I ran vdW-DF2 calculations in SIESTA 5.4.2 for 10 crystals that contain manganese, and the table collects their net spin moment per atom, degree of spin polarisation near the Fermi level and density of states near the Fermi level. Before these calculations, the structures had been relaxed with PBEsol.

| crystal | structure | net moment per atom (μB) | degree of spin polarisation (%) | DOS within 0.2 eV of the Fermi level (states/eV per atom) |
|---|---|---|---|---|
| Mn3SnC | Pm-3m | 0.613 | 38.52 | 0.7 |
| Ti2MnFeO6 | R3 | 0.900 | 81.45 | 0.4 |
| MnAuSb | P4/nmm | 1.142 | 9.83 | 0.5 |
| MnNiPdPt | Pmmm | 1.171 | 5.62 | 0.9 |
| MnFe2Pd5Pt2 | P4mm | 1.172 | 35.73 | 0.9 |
| MnCo2Si | Heusler | 1.250 | 99.88 | 0.3 |
| MnFeNiPt | Pmmm | 1.550 | 7.83 | 1.2 |
| MnFe2NiPt2 | P4/mmm | 1.756 | 48.09 | 0.8 |
| MnNi | CsCl type | 2.152 | 69.81 | 0.8 |
| Mn2CoPd | P4/mmm | 2.261 | 50.40 | 0.5 |

Of all entries, Mn2CoPd has the largest net spin moment per atom, at 2.261 μB, and Mn3SnC has the smallest, at 0.613 μB. Net spin moment per atom does not follow degree of spin polarisation near the Fermi level in any obvious way in these data.